Calculated volume per atom and isotopically pure lattice thermal conductivity at 300 K of crystals of two elements

The table lists the volume per atom and isotopically pure lattice thermal conductivity at 300 K of 8 crystals of two elements, calculated with PET-OMat-S+D3(BJ) in UPET. The mean atomic mass comes from the formula, not from the calculations.

\begin{tabular}{lrrr}
\hline
crystal & volume per atom (Å³) & lattice thermal conductivity at 300 K, single isotopes (W/(m K)) & mean atomic mass (u) \\
\hline
AlSe (P-6m2) & 24.518 & 19 & 52.98 \\
BaF2 (fluorite) & 20.285 & 7 & 58.44 \\
WSe2 (P6\_3mc) & 20.000 & 34 & 113.93 \\
FeSe2 (Pnnm) & 16.047 & 40 & 71.26 \\
InN (wurtzite) & 15.750 & 114 & 64.41 \\
BAs (zinc blende) & 13.584 & 1207 & 42.87 \\
Al2O3 (R-3c) & 8.592 & 34 & 20.39 \\
B6P (R-3m) & 8.569 & 232 & 13.69 \\
\hline
\end{tabular}

The volume per atom and the isotopically pure lattice thermal conductivity at 300 K tend to move in opposite directions across the table. An exception is InN: its volume per atom is larger than that of Al2O3 (15.750 Å³ against 8.592 Å³), yet its isotopically pure lattice thermal conductivity at 300 K is higher (114 W/(m K) against 34 W/(m K)). No crystal in the table exceeds the isotopically pure lattice thermal conductivity at 300 K of BAs (1207 W/(m K)), and none falls below that of BaF2 (7 W/(m K)).